Calculated effective hole mass, effective electron mass and band gap of crystals that contain tin

The table lists the effective hole mass, effective electron mass and band gap of 14 crystals that contain tin, calculated with PBEsol+U in SIESTA 5.4.2. The structures were relaxed beforehand with PBEsol. The mean atomic mass is not a calculated result but follows from the formula. Calculations of this kind do not show whether all these crystals can be made. Some exist only on paper.

```
crystal               hole mass (mₑ)  electron mass (mₑ)  mean atomic mass (u)  band gap (eV)
TiSnPb2O6 (P4/mmm)              0.47               0.298                    68           2.11
TiSnPb2O6 (Pmm2)                0.57               0.524                    68           1.95
HfSnPb2O6 (I4mm)                0.64               0.310                    81           2.32
TiSnPb2O6 (P4mm)                0.66               0.396                    68           1.80
TiGe2SnO6 (P4mm)                0.76               0.480                    41           1.03
TiSnPb2O6 (R3m)                 0.76               0.383                    68           2.57
HfTiSn2Pb4O12 (I4mm)            0.76               0.401                    74           2.07
BaSrTiSnO6 (P4/mmm)             1.47               0.689                    49           1.99
Li8SnO6 (P6_3cm)                1.96               0.574                    18           2.45
Y2TiSnO6 (R32)                  2.26               4.292                    44           0.96
ZrSnO4 (Pc)                     2.38               0.536                    46           2.95
NaLiLa2Sn4O12 (Pm)              2.65               0.445                    49           2.15
Hf2SiSnO8 (I-4m2)               3.11               0.542                    53           3.47
Si3SnO8 (C2)                    3.78               0.807                    28           3.53
```

The effective electron mass ranges from 0.298 mₑ for TiSnPb2O6 (P4/mmm) to 4.292 mₑ for Y2TiSnO6. In most cases, the crystals with the higher mean atomic mass have the smaller effective electron mass. Exceptions exist. For BaSrTiSnO6, the mean atomic mass is 49 u and the effective electron mass 0.689 mₑ, for TiGe2SnO6 they are 41 u and 0.480 mₑ, so the mean atomic mass of BaSrTiSnO6 is higher while its effective electron mass is larger.